For 6 crystals of space group Pm, the table gives the bulk modulus and formation energy, as calculated with PBE+D3(BJ) in VASP 6.6.1. No calculation is needed for the mean atomic mass, which follows from the formula.

| crystal | bulk modulus (GPa) | mean atomic mass (u) | formation energy (eV/atom) |
|---|---|---|---|
| Hf2PS2Cl | 35 | 81.25 | -1.3832 |
| In4Se3S | 28 | 91.03 | -0.5019 |
| HfSnSe2S2 | 33 | 86.54 | -0.9236 |
| TaReS4 | 62 | 82.57 | -1.0088 |
| NbInP2Br2 | 25 | 71.58 | -0.3874 |
| Sc2InBiTe6 | 35 | 117.93 | -0.6943 |

The formation energy tends to be lower where the bulk modulus is higher. An exception: the bulk modulus of TaReS4 is higher than that of Hf2PS2Cl (62 GPa against 35 GPa), but its formation energy is higher (-1.0088 eV/atom against -1.3832 eV/atom). Of all entries, NbInP2Br2 has the highest formation energy and Hf2PS2Cl the lowest: -0.3874 eV/atom and -1.3832 eV/atom. Of the crystals, 3 contain indium. Their mean formation energy is -0.5279 eV/atom, against -1.1052 eV/atom for the others.